Calculated values of minimum direct gaps follow for 10 crystals of space group P4/mmm. Method: HSEsol. Program: the unnamed code. Geometries come from an earlier relaxation with PBEsol. The column of mean atomic mass needs no calculation, only the formula. A calculated crystal is not necessarily one that can be made, and some of those here exist only on paper.

| crystal | minimum direct gap (eV) | mean atomic mass (u) |
|---|---|---|
| BaCaHf2O6 | 5.444 | 63 |
| Mg3ZnO4 | 5.258 | 25 |
| BaCaZr2O6 | 5.114 | 46 |
| KLaSn2O6 | 3.596 | 51 |
| Ca2ZrTiO6 | 3.550 | 32 |
| BaCaTi2O6 | 3.505 | 37 |
| BaTi2PbO6 | 3.110 | 54 |
| Ba2NbAlO6 | 1.974 | 49 |
| Mg5ZnSe6 | 1.791 | 55 |
| Sc2AlN3 | 1.011 | 26 |

The smallest minimum direct gap is that of Sc2AlN3, 1.011 eV. The largest is that of BaCaHf2O6, 5.444 eV. The mean atomic mass and the minimum direct gap appear unrelated across this table.

BaCaTi2O6 3.505 eV, BaCaZr2O6 5.114 eV, BaCaHf2O6 5.444 eV: with one element going down the group, the minimum direct gap increases each time. Among the crystals, the 4 that contain calcium average 4.403 eV in minimum direct gap. The others average 2.790 eV.